Here are 10 crystals of space group R3m with their elastic constant C12, minimum optical phonon frequency and Debye temperature, all calculated with PET-OMAD-S in UPET 0.3.1.

| crystal | C12 (GPa) | min. optical phonon at Γ (cm⁻¹) | elastic Debye temperature (K) |
|---|---|---|---|
| CdHgTeSe | 37.5 | 18.22 | 140.9 |
| Ge4SnTe2S3 | 27.0 | 35.20 | 212.9 |
| BeHgS2 | 43.0 | 63.67 | 279.8 |
| Ga4SbAs2P | 36.9 | 41.77 | 302.3 |
| AlBSbP | 52.0 | 98.56 | 439.7 |
| Y2Al2GaN5 | 93.6 | 37.93 | 446.4 |
| Hf3Ta2Nb2N7 | 147.2 | 42.70 | 493.7 |
| Y2Sc2GaN5 | 129.7 | 78.93 | 588.5 |
| TiVMoC2 | 113.8 | 135.11 | 588.8 |
| Ti3VC2N2 | 144.3 | 153.14 | 857.5 |

I see a tendency for the Debye temperature to be higher in crystals whose minimum optical phonon frequency is higher. Compare BeHgS2 with Y2Al2GaN5. The minimum optical phonon frequency is 63.67 cm⁻¹ for BeHgS2 and 37.93 cm⁻¹ for Y2Al2GaN5. The Debye temperature is 279.8 K and 446.4 K. So BeHgS2 has the higher minimum optical phonon frequency and yet the lower Debye temperature. I find the same kind of exception when I compare AlBSbP with Hf3Ta2Nb2N7. With 98.56 cm⁻¹ against 42.70 cm⁻¹, AlBSbP has the higher minimum optical phonon frequency, and still its Debye temperature is lower: 439.7 K, where Hf3Ta2Nb2N7 gives 493.7 K. Ti3VC2N2 has the highest minimum optical phonon frequency in the table, 153.14 cm⁻¹, and CdHgTeSe the lowest, 18.22 cm⁻¹. This kind of calculation leaves open whether each of these crystals can be made, and a few of them exist only on paper.